# Chlorine-doped crystals: distance to the site's neighbours, maximum gap near the Fermi level and change in volume per atom

Values of distance to the site's neighbours, maximum gap near the Fermi level and change in volume per atom for 8 chlorine-doped crystals are given below. They were computed with GPAW using PBE+D3(BJ).

| crystal | crystal structure | defect | mean distance to neighbours (Å) | max. gap near the Fermi level (eV) | change in volume (%) |
|---|---|---|---|---|---|
| BeBr2 | Ibam | Cl-doped, cell of 30 atoms | 2.03 | 5.3 | -0.7 |
| Sn2SeS3 | P2/m | Cl-doped, cell of 24 atoms | 2.76 | 1.0 | 0.4 |
| HfS2 | CdI2 type | Cl-doped, cell of 27 atoms | 2.67 | 1.0 | -0.2 |
| ZrHf2S6 | P-3m1 | Cl-doped, cell of 36 atoms | 2.66 | 0.7 | -0.1 |
| W4SeS7 | Cm | Cl-doped, cell of 24 atoms | 2.52 | 0.6 | -0.1 |
| W2SeS3 | R3m | Cl-doped, cell of 24 atoms | 2.54 | 0.5 | 0.2 |
| Mo2SeS3 | P-3m1 | Cl-doped, cell of 36 atoms | 2.48 | 0.4 | -0.7 |
| SnSeS | P3m1 | Cl-doped, cell of 24 atoms | 2.78 | 0.3 | 1.2 |

Distance to the site's neighbours: maximum 2.78 Å for Cl-doped SnSeS, minimum 2.03 Å for Cl-doped BeBr2. A larger distance to the site's neighbours mostly goes with a larger change in volume per atom. Cl-doped HfS2 departs from the tendency relative to Cl-doped W2SeS3: distance to the site's neighbours 2.67 Å against 2.54 Å, change in volume per atom -0.2 % against 0.2 %. Its change in volume per atom is thus smaller although its distance to the site's neighbours is larger. For Cl-doped Sn2SeS3 and Cl-doped SnSeS, distance to the site's neighbours is nearly the same, 2.76 Å and 2.78 Å. Change in volume per atom, at 0.4 % and 1.2 %, is clearly different.